Values of elastic constant C33, elastic constant C13 and formation energy for 20 crystals that contain yttrium. They were calculated in UPET with PET-OMat-S.

| crystal | structure | C33 (GPa) | C13 (GPa) | formation energy (eV/atom) |
|---|---|---|---|---|
| YSc2GaN4 | I4/mmm | 344.2 | 125.37 | -1.3384 |
| YIn4N5 | I4/mmm | 260.2 | 115.28 | -0.1499 |
| YAl2Ga4SbN8 | I-4m2 | 185.4 | 109.95 | -0.5375 |
| Y2InN3 | I4/mmm | 268.5 | 96.23 | -1.0974 |
| YZrCu2Ru2 | P3m1 | 175.8 | 94.87 | -0.2511 |
| YInN2 | P3m1 | 120.4 | 86.11 | -0.7656 |
| Y2Sc2GaN5 | R3m | 353.5 | 80.94 | -1.4396 |
| LaYCo6Sn4 | P6/mmm | 262.5 | 75.57 | -0.1452 |
| Y4Se3 | R-3m | 98.3 | 53.97 | -1.5229 |
| Y2Pd2BiSb | R3m | 142.4 | 52.24 | -1.0212 |
| Y2Ni2BiSb | R3m | 145.0 | 50.63 | -0.7830 |
| YInP2 | R-3m | 121.4 | 47.35 | -0.6970 |
| YCd2Si2 | P-3m1 | 101.1 | 41.09 | -0.1826 |
| GdYBi2 | R-3m | 71.9 | 39.31 | -0.8927 |
| YScGe | I4/mmm | 148.7 | 39.29 | -0.7495 |
| YCoPb5 | P4/mmm | 68.0 | 37.32 | -0.0014 |
| Y2MgC2 | P-6m2 | 245.0 | 31.44 | 0.1622 |
| CaYMg4 | P-6m2 | 61.8 | 21.37 | -0.0898 |
| Y2Mn2N3Cl3 | P-6m2 | 50.0 | 15.20 | -0.9954 |
| Y2Se2S | P-6m2 | 136.3 | 12.74 | -1.7331 |

- The elastic constant C33 of Y2Sc2GaN5 is 353.5 GPa, the highest here. The elastic constant C33 of Y2Mn2N3Cl3 is 50.0 GPa, the lowest here.
- There is a tendency here. Crystals with a higher elastic constant C13 usually have a higher elastic constant C33.
- YInN2 goes against this: its elastic constant C13 is higher than that of Y2MgC2 (86.11 GPa against 31.44 GPa), yet its elastic constant C33 is lower (120.4 GPa against 245.0 GPa).
- Split the table by whether the crystals contain gallium. The 3 that do have a mean elastic constant C33 of 294.4 GPa. The others average 145.7 GPa.